# Crystals of space group P4mm that contain platinum: lattice parameter a, c-axis Drude plasma energy and c-axis product of resistivity and mean free path

Using the unnamed code with r2SCAN, the lattice parameter a, c-axis Drude plasma energy and c-axis product of resistivity and mean free path were calculated for 11 crystals of space group P4mm that contain platinum. The table below shows what came out.

```
crystal      a (Å)  c-axis Drude plasma energy (eV)  c-axis product of resistivity and mean free path (×10⁻¹⁶ Ω m²)
PtRhMo2     2.7269                            4.309                                                          17.618
Cu2AgPt     2.8145                            6.596                                                          11.382
Cu2PtRh     2.7077                            4.518                                                          11.534
Al3NiPtRu   3.0319                            3.565                                                          32.682
Al3CoNiPt   2.8438                            5.211                                                          13.494
TaAlCoPt    2.8136                            4.216                                                          18.045
Pt2SiGe     3.4947                            4.699                                                          21.619
PtRhIr2     2.7232                            6.878                                                           6.688
Ni2Pt2SiGe  3.5927                            3.238                                                          36.573
CuPtIrRu    2.7182                            5.104                                                          12.088
PtRhRu2     2.6948                            6.924                                                           6.816
```

The crystal with the largest lattice parameter a is Ni2Pt2SiGe (3.5927 Å), and the one with the smallest lattice parameter a is PtRhRu2 (2.6948 Å). Comparing any two crystals in the table, the one with the larger c-axis product of resistivity and mean free path will usually have the larger lattice parameter a too. This is a general pattern rather than a rule without exceptions.

We can see an exception when we compare PtRhMo2 with Cu2AgPt. PtRhMo2 has the larger c-axis product of resistivity and mean free path (17.618 ×10⁻¹⁶ Ω m² against 11.382 ×10⁻¹⁶ Ω m²), and yet its lattice parameter a of 2.7269 Å is smaller than the 2.8145 Å of Cu2AgPt. Let us look at one more case that does not follow the pattern. For Cu2PtRh the c-axis product of resistivity and mean free path is 11.534 ×10⁻¹⁶ Ω m² and for PtRhIr2 it is 6.688 ×10⁻¹⁶ Ω m², so Cu2PtRh has the larger c-axis product of resistivity and mean free path. Even so, its lattice parameter a of 2.7077 Å is smaller than the value of 2.7232 Å for PtRhIr2. If we pick out the 4 crystals that contain rhodium, their mean lattice parameter a comes to 2.7131 Å. The others have a mean lattice parameter a of 3.0442 Å.